## Calculated band gaps of crystals of space group Cmce that contain oxygen

For 7 crystals of space group Cmce that contain oxygen, the band gaps given below were obtained from PBE calculations performed with CP2K 2026.2. These calculations were performed on structures relaxed earlier with PBEsol. The values of the mean atomic mass derive from the formula of each crystal, not from the calculations.

```
crystal      band gap (eV)  mean atomic mass (u)
SiO2                   5.4                 20.03
Ba4Ti2PtO10            2.0                 58.83
LaSO                   1.4                 62.32
WBi2O6                 0.7                 77.53
MoBi2O6                0.2                 67.77
Ca2RuO4                0.0                 35.03
Mg2RuO4                0.0                 30.53
```

In the present data, the mean atomic mass gives no reliable indication of the band gap.